This table collects calculated bulk modulus and mean nearest-neighbour distance for 11 crystals that contain arsenic. The calculations were carried out in CP2K with LDA. The mean atomic mass in the table is not a calculated result, as it follows directly from the chemical formula.

| crystal | mean atomic mass (u) | bulk modulus (GPa) | mean nearest-neighbour distance (Å) |
|---|---|---|---|
| In4SbAs3 (P-43m) | 101 | 56 | 2.651 |
| SbAsTeSe2 (R3m) | 96 | 52 | 2.771 |
| CdSnAs2 (I-42d) | 95 | 59 | 2.599 |
| AlGaBiAs (I2_12_12_1) | 95 | 58 | 2.516 |
| InAs (Pa-3) | 95 | 59 | 2.606 |
| In6As5P (P3m1) | 91 | 61 | 2.595 |
| GaAs (rock salt) | 72 | 87 | 2.636 |
| Al3GaSb2As2 (Cmm2) | 68 | 64 | 2.507 |
| Cd2AsP3 (C2) | 65 | 55 | 2.338 |
| As3P (R-3m) | 64 | 63 | 2.404 |
| B4Sb3As (P-43m) | 60 | 116 | 2.154 |

SbAsTeSe2 comes out with the largest mean nearest-neighbour distance in the table, 2.771 Å, whilst B4Sb3As has the smallest mean nearest-neighbour distance, 2.154 Å. There is a general tendency for the mean atomic mass to be higher where the mean nearest-neighbour distance is larger. GaAs goes against this. Its mean nearest-neighbour distance is larger than that of AlGaBiAs (2.636 Å against 2.516 Å), yet its mean atomic mass is lower (72 u against 95 u). With nearly equal mean nearest-neighbour distance, 2.651 Å for In4SbAs3 and 2.636 Å for GaAs, the two crystals still have a clearly different mean atomic mass, 101 u and 72 u.